For 8 point defects in crystals that contain iodine, the defect formation energy, maximum shift of a host atom and maximum gap near the Fermi level given below were calculated with PBEsol using Quantum ESPRESSO 7.5.

```
crystal      crystal structure                               defect  defect formation energy (eV)  max. shift of a host atom (Å)  max. gap near the Fermi level (eV)
KI                   rock salt     O interstitial, cell of 33 atoms                          0.41                           0.69                                2.47
LaIO                    P4/nmm          O vacancy, cell of 23 atoms                          6.54                           0.07                                2.42
NaI                  rock salt     H interstitial, cell of 33 atoms                          2.13                           0.10                                1.41
CuI                zinc blende     F interstitial, cell of 33 atoms                         -1.70                           0.27                                1.30
Ca3PI3                  I4_132          P vacancy, cell of 27 atoms                          4.11                           0.09                                1.16
CsGeIBr2                  Amm2    Br interstitial, cell of 31 atoms                         -0.29                           1.63                                0.79
Ca2MgCdI2N2               Cmm2  Mg-on-Ca antisite, cell of 32 atoms                          0.83                           0.15                                0.69
InCuPI              I2_12_12_1         Cu vacancy, cell of 31 atoms                          0.74                           0.24                                0.28
```

In most cases the defect formation energy is lower where the maximum shift of a host atom is larger. The O interstitial in KI departs from this: its maximum shift of a host atom is larger than that of the F interstitial in CuI (0.69 Å against 0.27 Å), yet its defect formation energy is higher (0.41 eV against -1.70 eV). Among these crystals the maximum shift of a host atom is largest for the Br interstitial in CsGeIBr2 (1.63 Å) and smallest for the O vacancy in LaIO (0.07 Å). The energies refer to neutral defects and to the exchange of atoms with the pure elements.